## Computed maximum atomic spin moment and gap between filled and empty levels of iron-doped crystals that contain oxygen

Listed below are 8 iron-doped crystals that contain oxygen together with their maximum atomic spin moment and gap between filled and empty levels. The values come from PBE calculations performed in GPAW.

```
crystal     crystal structure                      defect  max. spin moment of an atom (μB)  gap between filled and empty levels (eV)
BaTiO3                   Amm2  Fe-doped, cell of 30 atoms                              3.06                                     0.788
Si3GeO8                  Immm  Fe-doped, cell of 36 atoms                              1.58                                     0.573
MnSiO4                   Cmmm  Fe-doped, cell of 36 atoms                              2.58                                     0.247
SnO2                     Pa-3  Fe-doped, cell of 24 atoms                              1.76                                     0.150
MnCO3                    R-3c  Fe-doped, cell of 40 atoms                              4.39                                     0.000
Mg2NbAlO6                  R3  Fe-doped, cell of 40 atoms                              3.46                                     0.000
MgZnO2                 Pmn2_1  Fe-doped, cell of 32 atoms                              3.45                                     0.000
Ba2SrTi3O9               P3m1  Fe-doped, cell of 30 atoms                              3.17                                     0.000
```

The maximum atomic spin moments and gaps between filled and empty levels broadly run against each other: where the maximum atomic spin moment is larger, the gap between filled and empty levels is mostly smaller. A case that does not fit is the comparison of Fe-doped BaTiO3 (maximum atomic spin moment 3.06 μB, gap between filled and empty levels 0.788 eV) with Fe-doped SnO2 (maximum atomic spin moment 1.76 μB, gap between filled and empty levels 0.150 eV), where the larger maximum atomic spin moment is accompanied by a larger gap between filled and empty levels.